The minimum optical phonon frequency, elastic constant C12 and shear modulus in this table come from PET-OMat-S calculations in UPET and cover 10 crystals of space group P3m1.

```
crystal      min. optical phonon at Γ (cm⁻¹)  C12 (GPa)  shear modulus (GPa)
NbMoCN                                 144.0     181.21               167.94
Al6CoNi3                               109.0      92.32                80.54
NiCuSnBi                               100.0      65.46                35.09
NiCuAg                                  80.4     104.38                48.94
NiAuSnBi                                75.3      63.51                27.38
Ti2CrMo5N8                              67.4     176.18               185.27
CuPd2Sn                                 65.2      89.41                19.92
Co10NiIr                                36.0     118.00                99.43
Al3Ga2InSb6                             26.0      28.98                24.59
Mn5HgTe4Se2                             17.6      28.62                10.55
```

Sorting by elastic constant C12 puts the crystals roughly, but not exactly, in order of rising shear modulus. One case against the trend: for CuPd2Sn the elastic constant C12 is 89.41 GPa and the shear modulus is 19.92 GPa, for NiAuSnBi the elastic constant C12 is 63.51 GPa and the shear modulus is 27.38 GPa. The higher elastic constant C12 here comes with the lower shear modulus. The highest elastic constant C12 in the table belongs to NbMoCN (181.21 GPa), the lowest to Mn5HgTe4Se2 (28.62 GPa).